## Films with (010) faces: minimum direct gap, electron affinity and ionisation energy

For 12 films with (010) faces we tabulate the minimum direct gap, electron affinity and ionisation energy. These are computed results, obtained with HSE06@PBE using GPAW. The crystal structures had been relaxed beforehand with a different method, PBEsol.

```json
[
  {"crystal": "SrF2(010)", "crystal structure": "Pnma", "film": "5.7 Å", "minimum direct gap (eV)": 8.126, "electron affinity (eV)": 1.051, "ionisation energy (eV)": 9.17},
  {"crystal": "Y2HfSiO7(010)", "crystal structure": "Cm", "film": "9.2 Å", "minimum direct gap (eV)": 5.593, "electron affinity (eV)": 1.476, "ionisation energy (eV)": 6.98},
  {"crystal": "KAgO2(010)", "crystal structure": "P2_1/c", "film": "3.7 Å", "minimum direct gap (eV)": 3.312, "electron affinity (eV)": 2.311, "ionisation energy (eV)": 5.27},
  {"crystal": "MgZnO2(010)", "crystal structure": "Pmmn", "film": "6.4 Å", "minimum direct gap (eV)": 4.012, "electron affinity (eV)": 2.633, "ionisation energy (eV)": 6.55},
  {"crystal": "Li3AlGa2O6(010)", "crystal structure": "C2/m", "film": "8.6 Å", "minimum direct gap (eV)": 4.358, "electron affinity (eV)": 2.731, "ionisation energy (eV)": 7.09},
  {"crystal": "Al2GaInP4(010)", "crystal structure": "Cm", "film": "3.9 Å", "minimum direct gap (eV)": 2.942, "electron affinity (eV)": 3.482, "ionisation energy (eV)": 6.23},
  {"crystal": "Al2AsP(010)", "crystal structure": "Pmc2_1", "film": "13.6 Å", "minimum direct gap (eV)": 2.299, "electron affinity (eV)": 3.721, "ionisation energy (eV)": 5.77},
  {"crystal": "Al5InAs3P3(010)", "crystal structure": "Cm", "film": "17.9 Å", "minimum direct gap (eV)": 2.189, "electron affinity (eV)": 4.124, "ionisation energy (eV)": 5.70},
  {"crystal": "PdPtSe4(010)", "crystal structure": "P2_1/c", "film": "5.9 Å", "minimum direct gap (eV)": 1.707, "electron affinity (eV)": 4.162, "ionisation energy (eV)": 5.80},
  {"crystal": "Ga2InP3(010)", "crystal structure": "Imm2", "film": "11.8 Å", "minimum direct gap (eV)": 2.202, "electron affinity (eV)": 4.181, "ionisation energy (eV)": 5.71},
  {"crystal": "Ge2N2O(010)", "crystal structure": "Cc", "film": "8.1 Å", "minimum direct gap (eV)": 3.163, "electron affinity (eV)": 4.351, "ionisation energy (eV)": 7.48},
  {"crystal": "Ga4SbAsP2(010)", "crystal structure": "Cm", "film": "6.0 Å", "minimum direct gap (eV)": 1.018, "electron affinity (eV)": 4.681, "ionisation energy (eV)": 5.40}
]
```

As a general trend, a crystal with a larger electron affinity tends to have a smaller minimum direct gap. The trend does not hold for Ge2N2O(010) and Al5InAs3P3(010). Although the electron affinity of Ge2N2O(010) is larger (4.351 eV against 4.124 eV), its minimum direct gap of 3.163 eV is larger than the 2.189 eV of Al5InAs3P3(010). The mean electron affinity is 4.038 eV among the 5 crystals that contain phosphorus and 2.674 eV among those that do not.